## Table of films that contain oxygen with band gap, electron affinity and ionisation energy

We tabulate the band gap, electron affinity and ionisation energy for 12 films that contain oxygen. Every entry was calculated. The method is revTPSS, and the program is VASP 6.6.1. All structures had been relaxed with r2SCAN before this step.

| crystal | crystal structure | film | band gap (eV) | electron affinity (eV) | ionisation energy (eV) |
|---|---|---|---|---|---|
| YOF(100) | P4/nmm | 9.5 Å | 3.814 | 1.0 | 4.81 |
| SiO2(100) | rutile | 10.5 Å | 4.989 | 3.6 | 8.59 |
| KClO3(010) | P2_1/m | 11.2 Å | 5.559 | 1.2 | 6.72 |
| HfSiO4(100) | P-42_1m | 6.7 Å | 3.727 | 4.1 | 7.79 |
| NaIO4(001) | I4_1/a | 5.9 Å | 2.824 | 5.5 | 8.29 |
| ZrO2(100) | P4_2/nmc | 7.2 Å | 3.602 | 2.2 | 5.84 |
| ZrHfO4(010) | Pc | 15.7 Å | 3.919 | 3.3 | 7.25 |
| PbSO3(010) | P2_1/m | 10.6 Å | 3.255 | 2.8 | 6.10 |
| SnO2(001) | P4_2/mnm | 8.0 Å | 0.707 | 5.6 | 6.33 |
| NaNO2(110) | Imm2 | 15.2 Å | 2.681 | 3.1 | 5.73 |
| GeSnO4(100) | P-42_1m | 9.2 Å | 1.879 | 6.1 | 7.95 |
| Sr2PdO3(010) | Immm | 8.0 Å | 0.229 | 3.0 | 3.21 |

SiO2(100) has the highest ionisation energy in the table, at 8.59 eV. Sr2PdO3(010) has the lowest, at 3.21 eV. Crystals with a higher ionisation energy mostly have a larger electron affinity as well. This is a tendency, not a strict rule. An exception: KClO3(010) has an ionisation energy of 6.72 eV, above the 5.73 eV of NaNO2(110). Its electron affinity, 1.2 eV, is smaller than the 3.1 eV of NaNO2(110).